**Ionisation energy and band gap for a set of films that contain tellurium**

The table lists the ionisation energy and band gap of 9 films that contain tellurium, calculated with PBEsol in GPAW.

```
crystal            crystal structure    film  ionisation energy (eV)  band gap (eV)
Sn2PbTe2Se(11-20)               P3m1   6.6 Å                   4.447           0.33
Ge3Te2S(010)                      Cm   6.1 Å                   4.742           0.45
Ge2TeS(010)                       Cm  11.9 Å                   4.803           0.67
Ge3Sn2Te3S2(010)                  Cm   8.3 Å                   4.672           0.71
Hg5Te4S(100)                    Imm2   9.1 Å                   5.041           0.72
GaCuTe2(110)                   I-42d   8.5 Å                   4.759           0.84
Bi3SbTe4Se2(010)                  Cm   4.3 Å                   4.909           1.34
InAuTe2(11-20)                   R3m   4.5 Å                   5.343           1.36
LiTeH(110)                    Pmc2_1   7.4 Å                   5.132           2.65
```

The band gap ranges from 0.33 eV for Sn2PbTe2Se(11-20) to 2.65 eV for LiTeH(110). A larger band gap is mostly accompanied by a higher ionisation energy. For Ge3Sn2Te3S2(010) and Ge3Te2S(010) the trend does not hold: Ge3Sn2Te3S2(010) has the larger band gap (0.71 eV, 0.45 eV for Ge3Te2S(010)), and its ionisation energy of 4.672 eV is lower than the 4.742 eV of Ge3Te2S(010). For the subset of 4 crystals that contain sulfur, the mean band gap is 0.64 eV. For the remaining crystals it is 1.30 eV.